Calculated effective electron mass and band gap of crystals of four elements

In the table, 16 crystals of four elements are listed together with their effective electron mass and band gap, obtained from PBE calculations performed in GPAW. The crystal structures used here had previously been relaxed with LDA. The column of mean atomic mass is given for reference and follows from the formula alone.

```
crystal             electron mass (mₑ)  mean atomic mass (u)  band gap (eV)
BaCaPt3O8 (R3m)                   1.96                    69          0.547
SiGeSn2O8 (Immm)                  0.25                    39          1.849
Cs2RbTaSe8 (I-42m)                0.67                    97          0.622
BaSrTi2O6 (P4/mmm)                0.55                    42          1.904
AlGa2InO6 (R3)                    0.26                    38          2.955
Li2MoSnO6 (R-3)                   1.09                    32          2.444
ScAl2InN4 (P3m1)                  0.30                    34          1.664
NaAg2PS4 (P-42_1m)                0.27                    50          1.461
Sr2ZrPbO6 (P4/mmm)                0.32                    57          2.202
TaPb2BiO6 (Fm-3m)                 0.32                    90          0.338
ScAlInN3 (P3m1)                   0.55                    38          1.721
B3SbAsP (P3m1)                    0.33                    43          0.426
LaAl2BiO6 (R32)                   0.31                    50          2.833
LaLuAl2O6 (R32)                   1.69                    46          4.998
Zr2GeSnO8 (Immm)                  0.38                    42          1.747
K5AuAsP (P6_3mc)                  0.29                    62          0.693
```

The smallest effective electron mass was calculated for SiGeSn2O8, 0.25 mₑ, whereas BaCaPt3O8 reaches the largest effective electron mass in the set, 1.96 mₑ. No clear relation between effective electron mass and mean atomic mass is apparent in this table.

With PBE, band gaps are generally obtained smaller than in measurements.